Computed density, elastic constant C13 and volume per atom for a set of crystals of four elements

Each row of the table is one of 10 crystals of four elements, with its density, elastic constant C13 and volume per atom as obtained from MACE-MPA-0 calculations in MACE 0.3.16.

```
crystal	density (g/cm³)	C13 (GPa)	volume per atom (Å³)
Ca3NbAs2C (P-6m2)	3.91	33.28	22.7
Mg3Zn4CdO8 (P3m1)	4.66	83.80	12.8
LiYTeSe (P3m1)	4.75	6.17	26.4
AlGa3PN3 (P3m1)	4.83	68.54	13.3
ZnHgTeS (R3m)	6.25	27.67	28.3
SmYCuO4 (I4mm)	6.66	69.95	13.1
NiCuAgSn (R3m)	9.26	72.37	15.6
V2MnCoBi2 (R3m)	9.83	101.22	17.8
ZrHfRuN3 (P-3m1)	10.01	188.37	11.4
HfCr2WN4 (P3m1)	11.12	196.74	9.8
```

The density ranges from 3.91 g/cm³ for Ca3NbAs2C to 11.12 g/cm³ for HfCr2WN4. As a general tendency, the density and the elastic constant C13 rise together: crystals whose density is higher usually have a higher elastic constant C13. Mg3Zn4CdO8 and ZnHgTeS are one counterexample. The density of ZnHgTeS (6.25 g/cm³) is higher than that of Mg3Zn4CdO8 (4.66 g/cm³), but the elastic constant C13 of ZnHgTeS (27.67 GPa) is lower than that of Mg3Zn4CdO8 (83.80 GPa). Likewise, LiYTeSe has a higher density than Ca3NbAs2C (4.75 g/cm³ and 3.91 g/cm³), while its elastic constant C13 is lower than that of Ca3NbAs2C (6.17 GPa and 33.28 GPa). A similar density does not mean a similar elastic constant C13 here. The density is 9.83 g/cm³ for V2MnCoBi2 and 10.01 g/cm³ for ZrHfRuN3, while the elastic constant C13 is 101.22 GPa and 188.37 GPa.